Computed band gap, isotopically pure lattice thermal conductivity at 300 K and volume per atom of crystals of space group P3m1

Calculations with r2SCAN in the unnamed plane-wave code gave the band gap, isotopically pure lattice thermal conductivity at 300 K and volume per atom shown here. The table contains 7 crystals of space group P3m1.

```
crystal	band gap (eV)	lattice thermal conductivity at 300 K, single isotopes (W/(m K))	volume per atom (Å³)
Zn3CdSe2S2	1.83	9.1	22.503
MgCd5Te4Se2	0.91	3.9	32.812
MgHgTe2	0.62	2.1	34.674
AlGa2InP4	1.43	41.9	21.648
Cd3TeS2	0.33	4.7	28.429
Ga3InAs2P2	0.56	18.9	22.823
ZnCd5Se6	1.06	4.8	27.798
```

The highest isotopically pure lattice thermal conductivity at 300 K in the table belongs to AlGa2InP4, at 41.9 W/(m K). The lowest belongs to MgHgTe2, at 2.1 W/(m K). As a rule, a higher isotopically pure lattice thermal conductivity at 300 K comes with a smaller volume per atom. The trend is clear but not strict. Ga3InAs2P2 and Zn3CdSe2S2 go against this tendency. Ga3InAs2P2 has the higher isotopically pure lattice thermal conductivity at 300 K of the two (18.9 W/(m K) against 9.1 W/(m K)). Yet its volume per atom is larger (22.823 Å³ against 22.503 Å³). A mean isotopically pure lattice thermal conductivity at 300 K of 5.6 W/(m K) holds for the 4 crystals that contain cadmium. The remaining crystals give a mean of 21.0 W/(m K).